**Table of formation energy and volume per atom for crystals that contain ruthenium**

Below are LDA values of formation energy and volume per atom for 13 crystals that contain ruthenium, all calculated with the unnamed code.

```
crystal,structure,formation energy (eV/atom),volume per atom (Å³)
V2IrRuO8,P2/m,-1.9628,9.8
IrRu3O8,P2/m,-1.3403,10.1
Y2MnRuO6,Fm-3m,-2.4034,10.7
TaRuO4,Cmmm,-2.2250,10.8
Sr2TiRuO6,P4/mmm,-2.8820,11.4
Co2RuSi6,P-3m1,-0.5199,13.0
Sr2RuPbO6,P4/mmm,-1.9506,13.3
Ru3Ge,P6_3/mmc,0.1240,13.3
Ir5Ru,C2/m,-0.0214,13.7
CoIr2RuSi8,P2/m,-0.4975,14.2
PtIr4RuSi6,I-42m,-0.3495,15.3
Sc3HfRu8,R3m,-0.3326,15.5
Ru2SbS,Pmm2,-0.0768,15.9
```

- Sr2TiRuO6 sits at the bottom of the formation energy range with −2.8820 eV/atom, and Ru3Ge at the top with 0.1240 eV/atom.
- A larger volume per atom mostly goes with a higher formation energy, though not in every case.
- The trend does not hold for PtIr4RuSi6 and Ru3Ge, among others: PtIr4RuSi6 has the larger volume per atom of the two (15.3 Å³ against 13.3 Å³) but a lower formation energy (−0.3495 eV/atom against 0.1240 eV/atom).
- Grouping the crystals by whether they contain oxygen gives a mean formation energy of −2.1273 eV/atom for the 6 that do and −0.2391 eV/atom for the others.